Lattice parameter a and effective hole mass for a set of crystals of space group P3m1 that contain sulfur

Listed below are the lattice parameter a and effective hole mass of 8 crystals of space group P3m1 that contain sulfur. All values were obtained from rev-vdW-DF2 calculations in CP2K.

```
crystal     a (Å)  hole mass (mₑ)
Hf4Se7S     3.733            0.27
HfSeS       3.680            0.30
Cd5PbSe3S3  4.320            0.39
ScCuS2      3.730            0.49
SnSeS       3.833            0.57
LiBS2       3.354            0.87
WMoSeS3     3.207            0.89
WSeS        3.241            0.95
```

With 4.320 Å, the lattice parameter a of Cd5PbSe3S3 is the largest in the set. With 3.207 Å, that of WMoSeS3 is the smallest. A larger effective hole mass is mostly accompanied by a smaller lattice parameter a in this table. SnSeS and HfSeS do not follow this trend. SnSeS has the larger effective hole mass (0.57 mₑ against 0.30 mₑ), but its lattice parameter a is larger (3.833 Å against 3.680 Å).